For this report, the surface energy and mean nearest-neighbour distance of 8 films with (100) faces that contain nitrogen were calculated with PET-OMat-S using UPET, and the results are collected in the following table.

| crystal | crystal structure | film | surface energy (J/m²) | mean nearest-neighbour distance (Å) |
|---|---|---|---|---|
| InAlN2(100) | Pna2_1 | 14.3 Å | 1.6 | 1.933 |
| Ga2InN3(100) | Cmc2_1 | 10.0 Å | 1.5 | 1.955 |
| GaInN2(100) | Pmn2_1 | 10.2 Å | 1.2 | 1.979 |
| HfTiN2(100) | C2/m | 4.6 Å | 2.5 | 2.025 |
| Ti3MoN2(100) | Imm2 | 4.1 Å | 1.7 | 2.047 |
| NbVN2(100) | Imm2 | 7.1 Å | 2.7 | 2.051 |
| Sc5InN6(100) | C2/m | 4.8 Å | 2.8 | 2.122 |
| YScInN3(100) | Imm2 | 8.4 Å | 2.1 | 2.212 |

Of all the crystals in the table, YScInN3(100) has the largest mean nearest-neighbour distance at 2.212 Å, while InAlN2(100) has the smallest mean nearest-neighbour distance at 1.933 Å. There is a tendency in the table for a larger mean nearest-neighbour distance to go together with a higher surface energy, even if not every crystal fits it. When GaInN2(100) and InAlN2(100) are compared, the tendency is reversed: GaInN2(100) has the larger mean nearest-neighbour distance, 1.979 Å against 1.933 Å, yet its surface energy is lower, 1.2 J/m² against 1.6 J/m². With a mean nearest-neighbour distance of 2.047 Å, Ti3MoN2(100) is very close to NbVN2(100) at 2.051 Å, yet the surface energy of Ti3MoN2(100) is 1.7 J/m² compared with 2.7 J/m² for NbVN2(100).